In the table below, 11 crystals of two elements are listed together with their Fermi velocity and density of states near the Fermi level, which were calculated with revTPSS using VASP. The geometries were taken from an earlier relaxation with PBE.

```
crystal   structure  mean Fermi velocity (×10⁵ m/s)  DOS within 0.2 eV of the Fermi level (states/eV per atom)
ZnTe      NiAs type                             5.0                                                       0.27
MnTe      NiAs type                             4.5                                                       0.56
TaGa3        I4/mmm                             4.4                                                       0.23
ZrH        P4_2/mmc                             3.7                                                       0.52
TaAl3        I4/mmm                             3.6                                                       0.17
NbN        wurtzite                             3.3                                                       0.29
CrSe       wurtzite                             2.9                                                       0.72
CuRh           Pmma                             2.9                                                       1.11
TiH        P4_2/mmc                             2.6                                                       0.56
Rh3Ge    Cu3Au type                             2.4                                                       1.20
TmN       rock salt                             0.5                                                       3.50
```

For most entries, a higher density of states near the Fermi level is accompanied by a lower Fermi velocity. An exception is found in MnTe and TaAl3: MnTe has the higher density of states near the Fermi level of the two (0.56 states/eV per atom against 0.17 states/eV per atom), yet its Fermi velocity is higher than that of TaAl3 (4.5 ×10⁵ m/s against 3.6 ×10⁵ m/s). In this set, the Fermi velocity is highest for ZnTe and lowest for TmN, with values of 5.0 ×10⁵ m/s and 0.5 ×10⁵ m/s.